A table of density and mean nearest-neighbour distance for crystals that contain zirconium

Listed in the table are the density and mean nearest-neighbour distance of 13 crystals that contain zirconium, computed with PBE using the unnamed code. The column with the mean atomic mass follows from the formula alone, not from the calculations.

```
crystal                mean atomic mass (u)  density (g/cm³)  mean nearest-neighbour distance (Å)
Zr2NbSiO8 (Cmmm)                       36.0             5.20                                 1.92
ZrNbB4 (Pmmm)                          37.9             6.45                                 2.03
SrZrO3 (R3m)                           45.4             5.16                                 2.18
Ba2SrZr3O9 (Cmmm)                      52.0             5.79                                 2.27
ZrHfCN (R3m)                           73.9             9.90                                 2.30
Zr2Hf4C5N (C2)                         80.9            10.66                                 2.32
ZrTi3Si4 (Cmc2_1)                      43.4             4.59                                 2.51
ZrCoAs (half-Heusler)                  75.0             7.51                                 2.53
ZrHfTi2Cr8 (P3m1)                      65.1             7.59                                 2.57
ZrIrP2 (P4/nmm)                        86.3             8.90                                 2.57
ZrNiSn (half-Heusler)                  89.5             7.67                                 2.66
Zr3TiAl3Ga (Pm)                        59.0             5.31                                 2.90
ZrHfIn3Au3 (Fmm2)                     150.6            12.26                                 3.02
```

- If you sort the table by mean nearest-neighbour distance, you will find that a larger mean nearest-neighbour distance generally means a higher mean atomic mass.
- Zr3TiAl3Ga and Zr2Hf4C5N are an example that does not fit. Although the mean nearest-neighbour distance of Zr3TiAl3Ga is larger (2.90 Å, versus 2.32 Å for Zr2Hf4C5N), its mean atomic mass is lower (59.0 u, versus 80.9 u).
- ZrHfIn3Au3 stands out with the largest mean nearest-neighbour distance in the table (3.02 Å), while the smallest mean nearest-neighbour distance belongs to Zr2NbSiO8 (1.92 Å).